**Single layers: calculated ionisation energy and electron affinity**

The table below collects the calculated ionisation energy and electron affinity of 11 single layers, obtained with HSEsol in VASP. The crystal structures had been relaxed with PBEsol before these calculations.

| crystal | ionisation energy (eV) | electron affinity (eV) |
|---|---|---|
| CrI3 | 6.4 | 4.242 |
| WTeSe | 5.2 | 3.499 |
| Hf4SeS7 | 6.8 | 5.052 |
| ZrS2 | 7.0 | 5.115 |
| Bi2Te2Se | 5.9 | 4.536 |
| Al6Se5S | 6.5 | 3.791 |
| InSe | 6.6 | 4.074 |
| Hf2SnS6 | 7.2 | 5.336 |
| InTe | 6.0 | 3.610 |
| InS | 7.0 | 4.152 |
| ZrHfSnS6 | 7.1 | 5.313 |

Across the table, the electron affinity is largest for Hf2SnS6 (5.336 eV) and smallest for WTeSe (3.499 eV). Broadly, the ionisation energy and the electron affinity move in the same direction: the higher the one, the larger the other, with some exceptions. An exception appears with Al6Se5S and Bi2Te2Se. Although Al6Se5S has the higher ionisation energy (6.5 eV against 5.9 eV), its electron affinity of 3.791 eV is smaller than the 4.536 eV of Bi2Te2Se. The 3 crystals that contain hafnium have a mean electron affinity of 5.234 eV, the others one of 4.127 eV.